### Debye temperature, bulk modulus, formation energy and Poisson's ratio of crystals of space group Pm-3m

Calculations with MACE-MPA-0, run in MACE 0.3.16, gave the Debye temperature, bulk modulus, formation energy and Poisson's ratio of 9 crystals of space group Pm-3m, which are listed in the table.

\begin{tabular}{lrrrr}
\hline
crystal & elastic Debye temperature (K) & bulk modulus (GPa) & formation energy (eV/atom) & Poisson's ratio \\
\hline
Li4I3Br & 202.89 & 21 & -1.391 & 0.24 \\
Ba3SnO & 216.05 & 40 & -1.448 & 0.25 \\
Zn3PbSe4 & 255.00 & 63 & -0.335 & 0.29 \\
Al3InSe4 & 256.13 & 53 & -0.393 & 0.31 \\
Li8Se3S & 415.15 & 34 & -1.282 & 0.18 \\
Ti4O & 448.57 & 141 & -1.118 & 0.34 \\
CeZr3O8 & 534.05 & 223 & -3.479 & 0.33 \\
Ta3NbC4 & 600.06 & 375 & -0.614 & 0.27 \\
PrB6 & 663.37 & 198 & -0.500 & 0.30 \\
\hline
\end{tabular}

Of the crystals in the table, Ta3NbC4 had the highest bulk modulus, at 375 GPa, and Li4I3Br the lowest bulk modulus, at 21 GPa. Across the table, the bulk modulus was generally higher for crystals whose Debye temperature was higher. Comparing Li8Se3S with Zn3PbSe4 went against the tendency: the Debye temperature of Li8Se3S was higher (415.15 K against 255.00 K), yet its bulk modulus was lower (34 GPa against 63 GPa).